## Calculated elastic constant C12, Poisson's ratio, elastic constant C33 and elastic constant C11, crystals that contain iridium

The table lists elastic constant C12, Poisson's ratio, elastic constant C33 and elastic constant C11 for 13 crystals that contain iridium. We compute all values with MACE-MPA-0 in MACE.

```
crystal    structure  C12 (GPa)  Poisson's ratio  C33 (GPa)  C11 (GPa)
IrRu5            R32      219.6           0.2518     667.75      719.4
NiPtIr6        P-6m2      251.6           0.3371     440.23      561.9
CuIr2         I4/mmm      128.3           0.2942     263.94      510.4
CuIr         WC type      234.4           0.3329     340.32      443.7
TiTaIr2       P4/mmm      171.5           0.3438     423.21      409.8
TiAlIr2       P4/mmm      198.6           0.3380     322.32      381.0
NiCu3Ir2       P-3m1      168.1           0.3216     301.64      362.7
Al3NiIrRu       P3m1      147.1           0.3100     374.50      350.8
Al2Ir          P-62m      170.9           0.3055     274.48      334.3
CuIr2         I4/mcm      283.7           0.4125     448.79      303.9
Ni3IrSi4          R3      151.8           0.3567     291.74      271.6
NaLiIr2O6         R3      117.2           0.3335     167.44      254.1
Ir2RuSi6       P-3m1      168.4           0.4634     220.37      221.7
```

We see a general tendency for a higher elastic constant C12 to go with a higher elastic constant C33. Compare Al2Ir with Al3NiIrRu: the elastic constant C12 of Al2Ir is higher (170.9 GPa against 147.1 GPa), and still its elastic constant C33 is lower, at 274.48 GPa against 374.50 GPa. One more counterexample comes from NiPtIr6 and IrRu5. For elastic constant C12, we get 251.6 GPa for NiPtIr6 and 219.6 GPa for IrRu5. For elastic constant C33, we get 440.23 GPa for NiPtIr6 and 667.75 GPa for IrRu5. So NiPtIr6 has the higher elastic constant C12 but the lower elastic constant C33. The elastic constant C12 spans from 117.2 GPa for NaLiIr2O6 to 283.7 GPa for CuIr2 (I4/mcm).